The density of states near the Fermi level, surface energy, mean nearest-neighbour distance and work function shown below for 11 films that contain platinum were calculated with PBEsol, with every run done in Quantum ESPRESSO 7.5.

| crystal | crystal structure | film | DOS within 0.2 eV of the Fermi level (states/eV per atom) | surface energy (J/m²) | mean nearest-neighbour distance (Å) | work function (eV) |
|---|---|---|---|---|---|---|
| NiPt2(0001) | CdI2 type | 19.4 Å | 1.496 | 1.4 | 2.5763 | 5.5 |
| NiPt(110) | P4/mmm | 5.7 Å | 1.682 | 2.5 | 2.5612 | 5.4 |
| Pt3Ge(010) | C2/m | 3.9 Å | 0.786 | 2.0 | 2.3956 | 5.3 |
| NiPtSi2(110) | P4mm | 4.6 Å | 0.242 | 1.0 | 2.3339 | 5.0 |
| PdPtSi(010) | Amm2 | 9.3 Å | 0.269 | 2.1 | 2.4228 | 4.9 |
| PtGe(001) | Pnma | 9.1 Å | 0.438 | 1.4 | 2.4805 | 4.7 |
| CrPtTe2(11-20) | P-3m1 | 6.2 Å | 0.658 | 0.6 | 2.6703 | 4.6 |
| PtSn4(110) | Ccce | 8.4 Å | 0.482 | 0.7 | 2.6933 | 4.2 |
| PtPb4(100) | P4/nbm | 13.4 Å | 0.550 | 0.7 | 2.7939 | 3.9 |
| YPt(010) | Pnma | 9.0 Å | 0.601 | 1.5 | 2.8181 | 3.6 |
| La2AuPt(010) | Amm2 | 5.9 Å | 0.761 | 1.1 | 2.9284 | 3.3 |

On the whole, the larger the work function, the smaller the mean nearest-neighbour distance. The trend has exceptions. NiPt2(0001) has a larger work function than NiPtSi2(110) (5.5 eV against 5.0 eV), yet its mean nearest-neighbour distance, 2.5763 Å, is larger than that of NiPtSi2(110), 2.3339 Å.